The table below gives the calculated formation energy, lattice parameter c, mean nearest-neighbour distance and lattice parameter b of 7 crystals of space group C2/m that contain sulfur, obtained with PBE+D3(BJ) in CP2K 2026.2.

```
crystal      formation energy (eV/atom)  c (Å)  mean nearest-neighbour distance (Å)  b (Å)
InSbS3                           −0.499   6.68                                2.639   3.85
Sb2As2Te3S3                      −0.135   6.94                                2.657   3.99
Sb4Te3S3                         −0.178   6.96                                2.796   4.10
Bi2Sb2Te3S3                      −0.260   7.17                                2.838   4.13
BiSbS3                           −0.384   8.63                                2.600   3.87
CsLuS2O8                         −2.085   8.64                                1.696   5.42
Sn3Se2S4                         −0.437   8.68                                2.624   3.76
```

The lattice parameter b ranges from 3.76 Å for Sn3Se2S4 to 5.42 Å for CsLuS2O8. The values give no clear sign that lattice parameter b and mean nearest-neighbour distance are connected in this set.